Below are 6 crystals of space group I4/m with their lattice parameter c and birefringence, each calculated in the unnamed code using r2SCAN.

| crystal | c (Å) | birefringence, extraordinary less ordinary index |
|---|---|---|
| Sr2ZrTiO6 | 8.10 | 0.015 |
| Sr2ZnWO6 | 8.03 | 0.010 |
| Sr2MgWO6 | 7.97 | 0.011 |
| Al2TeSe4 | 6.37 | -0.616 |
| Ba4CaO5 | 5.42 | 0.003 |
| Sr4CaO5 | 5.10 | -0.001 |

The birefringence ranges from -0.616 for Al2TeSe4 to 0.015 for Sr2ZrTiO6. A larger lattice parameter c mostly goes with a higher birefringence. Not every pair follows the rule. The lattice parameter c of Sr2ZnWO6 is larger than that of Sr2MgWO6, 8.03 Å against 7.97 Å, yet its birefringence, 0.010, is lower than that of Sr2MgWO6, 0.011.